Here we collect 12 films with (110) faces that contain iodine together with their ionisation energy and minimum direct gap. Every value was calculated with HSE06@PBE, using GPAW 26.7.0. The atomic positions and cell shapes come from an earlier relaxation with PBE.

| crystal | crystal structure | film | ionisation energy (eV) | minimum direct gap (eV) |
|---|---|---|---|---|
| RbNaICl(110) | P4mm | 12.9 Å | 6.41 | 4.871 |
| LiI(110) | rock salt | 4.3 Å | 6.75 | 4.791 |
| RbNaHI(110) | P4mm | 9.2 Å | 5.31 | 4.249 |
| CsI(110) | CsCl type | 13.2 Å | 5.61 | 4.235 |
| Li5I3Br2(110) | – | 11 Å, Br at the surface | 5.91 | 4.108 |
| Li5I3Cl2(110) | – | 11 Å, Cl at the surface | 5.37 | 3.772 |
| CsTlICl(110) | P4mm | 3.5 Å | 5.46 | 3.634 |
| Li5H2I3(110) | – | 11 Å, H at the surface | 4.70 | 3.491 |
| AgIO4(110) | I-42m | 14.7 Å | 7.98 | 2.309 |
| Cs2PtI2Br4(110) | – | 8 Å, I at the surface | 6.37 | 1.876 |
| Cs2SnI4Br2(110) | Imm2 | 6.9 Å | 6.46 | 1.685 |
| NaAlAsI(110) | Fmmm | 14.7 Å | 4.62 | 1.331 |

For these crystals, the minimum direct gap does not rise or fall in any regular way with the ionisation energy. Of all the crystals in the table, RbNaICl(110) has the largest minimum direct gap, 4.871 eV, and NaAlAsI(110) the smallest, 1.331 eV. Take RbNaICl(110) and Cs2PtI2Br4(110): their ionisation energies (6.41 eV and 6.37 eV) are close, while their minimum direct gaps (4.871 eV and 1.876 eV) are clearly apart. If we take the 3 crystals that contain bromine, their minimum direct gap averages 2.556 eV. For the rest of the table the average is 3.631 eV.